Using GPAW with r2SCAN+D3(BJ), the energy above the bulk, ionisation energy, minimum direct gap and electron affinity were calculated for 13 sheets that contain sulfur, and the table below presents them side by side.

| crystal | form | energy above the bulk (J/m²) | ionisation energy (eV) | minimum direct gap (eV) | electron affinity (eV) |
|---|---|---|---|---|---|
| GaInS3 | 2 layers | 0.3 | 7.1 | 2.58 | 4.6 |
| MnS2 | single layer | 0.4 | 6.1 | 0.89 | 5.3 |
| GeSnS4 | 3 layers | 0.3 | 6.1 | 1.84 | 4.6 |
| ZrHfS4 | single layer | 0.3 | 6.7 | 1.55 | 5.2 |
| InSb2S4Cl | 2 layers | 0.5 | 6.1 | 1.86 | 4.3 |
| Sb2S2O | single layer | 0.4 | 5.6 | 2.24 | 3.3 |
| SiS2 | 3 layers | 0.3 | 5.9 | 2.41 | 3.9 |
| Hf4Se3S5 | single layer | 0.3 | 6.3 | 1.28 | 5.0 |
| WS2 | 2 layers | 0.5 | 5.5 | 1.91 | 4.0 |
| Nb2S5 | 2 layers | 0.3 | 6.9 | 1.09 | 5.9 |
| W2MoSe2S4 | single layer | 0.4 | 5.8 | 1.79 | 4.0 |
| InS | 2 layers | 0.3 | 6.4 | 1.90 | 4.5 |
| Cu2WS4 | single layer | 0.4 | 5.9 | 2.13 | 4.1 |

- Of all the crystals in the table, Nb2S5 has the largest electron affinity, at 5.9 eV, whereas Sb2S2O has the smallest electron affinity, at 3.3 eV.
- The table suggests that the ionisation energy follows the electron affinity in the same direction, so that a larger electron affinity generally goes along with a higher ionisation energy.
- MnS2 and GaInS3 run against this tendency. MnS2 has the larger electron affinity (5.3 eV against 4.6 eV), while its ionisation energy of 6.1 eV is lower than the 7.1 eV of GaInS3.
- Grouping the table in two, the 3 crystals that contain tungsten reach a mean electron affinity of 4.0 eV, and the other crystals one of 4.7 eV.